For 11 crystals that contain gold, the density, density of states near the Fermi level and volume per atom shown below come from calculations with r2SCAN, run in VASP.

| crystal | density (g/cm³) | DOS within 0.2 eV of the Fermi level (states/eV per atom) | volume per atom (Å³) |
|---|---|---|---|
| Cs2TlAuI6 (P4/mmm) | 5.4 | 0.30 | 43.79 |
| AuSn4 (Ccce) | 8.8 | 0.39 | 25.34 |
| In2Ag2Au (Aea2) | 10.0 | 0.36 | 21.36 |
| InAu (rock salt) | 11.3 | 0.34 | 22.99 |
| InCuAu2Bi (P3m1) | 12.3 | 0.35 | 21.13 |
| Cu3Au3Sn2 (P-6m2) | 12.4 | 0.25 | 17.02 |
| AgAu2Ge (Amm2) | 13.5 | 0.33 | 17.69 |
| Nb3Au4 (I4/mmm) | 14.4 | 0.72 | 17.59 |
| MgAu3 (Cu3Au type) | 14.7 | 0.30 | 17.32 |
| Au2Bi (cubic Laves) | 15.5 | 0.22 | 21.56 |
| AgAu5 (R32) | 17.2 | 0.28 | 17.55 |

By and large, the larger the volume per atom, the lower the density. Au2Bi and Cu3Au3Sn2 go against this tendency. Au2Bi has the larger volume per atom (21.56 Å³ against 17.02 Å³), yet its density is higher than that of Cu3Au3Sn2: 15.5 g/cm³ compared with 12.4 g/cm³. Although Au2Bi has the larger volume per atom, it is the denser of the two, because its atoms are heavier on average: 201.0 u against 127.4 u for Cu3Au3Sn2. Looking at volume per atom alone, Cs2TlAuI6 leads with 43.79 Å³, and Cu3Au3Sn2 trails with 17.02 Å³.